The table lists the mean nearest-neighbour distance, effective hole mass and Debye temperature of 8 crystals of space group P-3m1, calculated with PBE in GPAW.

```
crystal	mean nearest-neighbour distance (Å)	hole mass (mₑ)	elastic Debye temperature (K)
CsInI2	3.6581	1.277	93
Rb3I2Br	3.6414	1.516	114
Ge2PbTe3	3.0563	0.078	237
CaMg2Bi2	3.0226	0.093	213
CaMg2Sb2	2.9449	0.213	281
CdPb2S3	2.8976	0.281	199
Mg3As2	2.6867	0.163	309
CsLi3S2	2.5224	2.705	137
```

The lowest Debye temperature in the table is that of CsInI2 (93 K), and the highest Debye temperature is that of Mg3As2 (309 K). The data show a tendency for the Debye temperature to be lower in crystals whose effective hole mass is larger. CaMg2Sb2 and CaMg2Bi2 run counter to this trend. The effective hole mass is 0.213 mₑ for CaMg2Sb2 and 0.093 mₑ for CaMg2Bi2, whereas the Debye temperature is 281 K and 213 K, so that the Debye temperature of CaMg2Sb2 is higher despite its larger effective hole mass. Likewise, Mg3As2 has a larger effective hole mass than Ge2PbTe3 (0.163 mₑ and 0.078 mₑ, respectively), while the Debye temperature of Mg3As2 (309 K) is higher than that of Ge2PbTe3 (237 K). A mean Debye temperature of 268 K is found for the 3 crystals that contain magnesium, against 156 K for the rest.